### Results of a calculation of transverse speed of sound, longitudinal speed of sound, bulk modulus and density for crystals that contain germanium

Collected here are the transverse speed of sound, longitudinal speed of sound, bulk modulus and density of 17 crystals that contain germanium. None of the values is taken from experiment, since each was obtained in a PET-OMat-S calculation with UPET.

```
crystal      structure  transverse speed of sound (km/s)  longitudinal speed of sound (km/s)  bulk modulus (GPa)  density (g/cm³)
WGe            WC type                               2.4                                 4.8               206.3            13.37
ZrCo6Si5Ge        P6mm                               4.2                                 7.2               194.3             6.87
CoIrSiGe          Pmm2                               2.6                                 5.1               182.9            10.90
TaWSi2Ge2           C2                               3.0                                 5.4               174.3            10.37
VMoSi3Ge          Amm2                               4.6                                 7.5               171.5             6.13
Cr2Co2SiGe       P-3m1                               2.8                                 5.8               170.1             7.54
Ni3IrSi3Ge          Pm                               2.9                                 5.6               167.3             8.26
Co3PtSi2Ge2         Pm                               2.9                                 5.5               166.5             8.86
NbMo2Ge6          C222                               3.3                                 5.7               148.8             8.41
Si5Ge3SnC3          Cm                               4.0                                 6.7               104.9             4.33
LaCoNiGe2       P4/mmm                               2.3                                 4.5               102.7             7.66
Si5GeSnC3           Cm                               3.9                                 6.5                87.4             4.05
Si7Ge8C             Cm                               3.6                                 6.0                77.2             4.02
Si4GeSn           P3m1                               3.5                                 6.0                68.6             3.61
CuGeTeSe        P4/mmm                               2.0                                 3.9                64.6             6.60
Si5Ge6Pb          P3m1                               2.8                                 4.9                61.8             4.61
Ge2PbTe2Se          Cm                               1.5                                 2.8                30.6             6.40
```

A general tendency emerges from the data, in that a higher density is usually found in crystals with a higher bulk modulus. One pair that departs from this trend is ZrCo6Si5Ge and Co3PtSi2Ge2. Although the bulk modulus of ZrCo6Si5Ge is higher (194.3 GPa compared with 166.5 GPa), its density of 6.87 g/cm³ is lower than the 8.86 g/cm³ found for Co3PtSi2Ge2. The density spans a range from 3.61 g/cm³ for Si4GeSn up to 13.37 g/cm³ for WGe.

The calculations leave open whether each crystal can be made in practice, and some of them exist only on paper.